### Crystals of space group R-3m: volumes per atom

This table lists the volumes per atom of 9 crystals of space group R-3m, which I calculated with PBEsol in Quantum ESPRESSO. The mean atomic mass follows from the chemical formula alone, so it is not a computed result.

| crystal | mean atomic mass (u) | volume per atom (Å³) |
|---|---|---|
| KYTe2 | 95.80 | 34.157 |
| Bi4S3 | 133.16 | 27.358 |
| Sr2BBrN2 | 48.99 | 21.125 |
| Zn | 65.38 | 14.033 |
| CoPdSi4 | 46.28 | 14.010 |
| Zr2VMn4W | 79.62 | 13.713 |
| Co2NiCu | 60.03 | 10.617 |
| Li3Fe3PdO8 | 28.18 | 9.769 |
| MgO | 20.15 | 9.450 |

Of all the crystals here, KYTe2 has the largest volume per atom (34.157 Å³) and MgO the smallest volume per atom (9.450 Å³). I see a tendency for crystals with a higher mean atomic mass to have a larger volume per atom too, with some exceptions. Zr2VMn4W has a higher mean atomic mass than Sr2BBrN2 (79.62 u against 48.99 u), yet its volume per atom is smaller (13.713 Å³ against 21.125 Å³).